# Calculated band gap and electron affinity for films that contain rubidium

Below you find the band gap and electron affinity of 21 films that contain rubidium. None of these values were measured. They were calculated with HSE06@PBE in GPAW. The structures used here were not relaxed with the same method. They were relaxed beforehand with PBEsol.

| crystal | crystal structure | film | band gap (eV) | electron affinity (eV) |
|---|---|---|---|---|
| CsRbO2(100) | Imm2 | 6.3 Å | 2.1 | 1.10 |
| RbCl(110) | CsCl type | 11.0 Å | 5.5 | 0.95 |
| RbInS2(110) | I-42d | 7.8 Å | 3.1 | 2.47 |
| Rb3Sb(0001) | P6_3/mmc | 16.7 Å | 0.7 | 1.73 |
| Rb2Se(111) | antifluorite | 18.4 Å | 2.6 | 1.11 |
| Rb2CaH4(001) | I4/mmm | 14.6 Å | 4.2 | 0.63 |
| Rb3I2Br(110) | P4/mmm | 12.1 Å | 4.3 | 1.43 |
| Rb2Tl3I5(110) | – | 15 Å, Rb at the surface | 2.4 | 2.74 |
| Rb2S3(100) | Cmc2_1 | 14.7 Å | 2.4 | 2.76 |
| RbInBr4(010) | P2_1/c | 10.8 Å | 3.5 | 4.10 |
| Cs2RbKS6(010) | Cm | 7.6 Å | 2.8 | 2.28 |
| RbC2N3(100) | Pbcm | 8.6 Å | 5.7 | 1.36 |
| RbF(001) | rock salt | 11.2 Å | 6.8 | 0.67 |
| CsRbSe(100) | P4/nmm | 5.7 Å | 2.3 | 1.29 |
| Rb4PdPtC4(010) | C2/m | 5.3 Å | 1.5 | 0.67 |
| RbK2Cl3(110) | I4/mmm | 12.7 Å | 6.2 | 0.98 |
| RbTlTe(010) | Pnma | 5.1 Å | 1.9 | 1.22 |
| RbNaLi2O2(100) | Pmn2_1 | 6.9 Å | 2.8 | 1.35 |
| CsRbCl2(110) | P4/mmm | 10.1 Å | 5.8 | 0.95 |
| Rb2IBr(110) | P4/mmm | 10.6 Å | 5.0 | 1.39 |
| Rb3Sr3C3S2O7F3(11-20) | – | 8 Å, S at the surface | 4.2 | 1.89 |

Which crystal has the largest electron affinity? The answer is RbInBr4(010), with 4.10 eV. The smallest electron affinity is found for Rb2CaH4(001), with 0.63 eV. Sorting the crystals by electron affinity does not sort them by band gap. No clear link between the two appears here. The table contains 4 crystals that contain sulfur. For these, the mean electron affinity comes to 2.35 eV. For all others it comes to 1.39 eV. Look at RbC2N3(100) and RbNaLi2O2(100). They nearly share the same electron affinity: 1.36 eV against 1.35 eV. But the band gap of RbC2N3(100) is 5.7 eV, while that of RbNaLi2O2(100) is 2.8 eV.